**Results for crystals of space group P4/mmm that contain selenium: density, density of states near the Fermi level and mean nearest-neighbour distance**

The density, density of states near the Fermi level and mean nearest-neighbour distance of 10 crystals of space group P4/mmm that contain selenium were computed in Quantum ESPRESSO 7.5 at the PBEsol level and are listed here.

\begin{tabular}{lrrr}
\hline
crystal & density (g/cm³) & DOS within 0.2 eV of the Fermi level (states/eV per atom) & mean nearest-neighbour distance (Å) \\
\hline
TiCdSeO2 & 5.9 & 0.154 & 2.2101 \\
Cd3SnSe4 & 6.9 & 0.164 & 2.8011 \\
CdPbSe2 & 7.8 & 0.164 & 2.9322 \\
LiAgSe & 4.7 & 0.180 & 2.5140 \\
HfCdSeO2 & 7.6 & 0.226 & 2.3158 \\
ZrCdSeO2 & 5.8 & 0.228 & 2.3341 \\
Sr2ZrTiSe6 & 5.0 & 0.264 & 2.6966 \\
MgHg3Te3Se & 8.7 & 0.448 & 2.9447 \\
Hg3PbTe3Se & 9.6 & 0.478 & 2.9699 \\
CdHg3Te3Se & 9.4 & 0.508 & 2.9595 \\
\hline
\end{tabular}

CdHg3Te3Se has the highest density of states near the Fermi level, 0.508 states/eV per atom, while TiCdSeO2 has the lowest, 0.154 states/eV per atom. Crystals with a higher density of states near the Fermi level mostly have a larger mean nearest-neighbour distance as well. The tendency fails for ZrCdSeO2 and CdPbSe2. Although ZrCdSeO2 has the higher density of states near the Fermi level, 0.228 states/eV per atom against 0.164 states/eV per atom, its mean nearest-neighbour distance of 2.3341 Å is smaller than the 2.9322 Å of CdPbSe2. The comparison of HfCdSeO2 with Cd3SnSe4 gives one more exception. Although HfCdSeO2 has the higher density of states near the Fermi level (0.226 states/eV per atom against 0.164 states/eV per atom), its mean nearest-neighbour distance is smaller than that of Cd3SnSe4 (2.3158 Å against 2.8011 Å). In the series TiCdSeO2 0.154 states/eV per atom, ZrCdSeO2 0.228 states/eV per atom, HfCdSeO2 0.226 states/eV per atom, one element moves down a group, but the density of states near the Fermi level does not change in one direction. Split by whether they contain tellurium, the crystals differ in mean density of states near the Fermi level: 0.478 states/eV per atom for those 3, 0.197 states/eV per atom for the others.